**Computed outward shift of the neighbours and maximum shift of a host atom for a set of fluorine vacancies**

The table below lists the outward shift of the neighbours and maximum shift of a host atom of 6 fluorine vacancies. All values were calculated with SevenNet-0 in SevenNet 0.13.0.

```
crystal,crystal structure,defect,mean outward shift of neighbours (Å),max. shift of a host atom (Å)
NiF2,P4_2/mnm,"F vacancy, cell of 23 atoms",0.14,0.2
Mg3NiF8,P2/m,"F vacancy (site 3 of 4), cell of 23 atoms",0.12,0.2
CrF3,R-3c,"F vacancy, cell of 31 atoms",0.11,0.3
MgNiF4,Cmmm,"F vacancy (next to 1 Mg and 2 Ni), cell of 23 atoms",0.16,0.3
LuSc2F9,Cmmm,"F vacancy (site 3 of 4), cell of 23 atoms",0.09,0.4
LuF3,P-3c1,"F vacancy (next to 9 F and 3 Lu), cell of 23 atoms",-0.09,0.6
```

In most cases, a larger outward shift of the neighbours goes together with a smaller maximum shift of a host atom. Compare the F vacancy in MgNiF4 and the F vacancy in Mg3NiF8: the outward shift of the neighbours is larger for the F vacancy in MgNiF4 (0.16 Å as opposed to 0.12 Å), yet the maximum shift of a host atom of the F vacancy in MgNiF4 is larger, at 0.3 Å against 0.2 Å. Splitting the table by whether the crystals contain nickel gives 3 crystals with a mean outward shift of the neighbours of 0.14 Å, and a mean of 0.04 Å for the rest.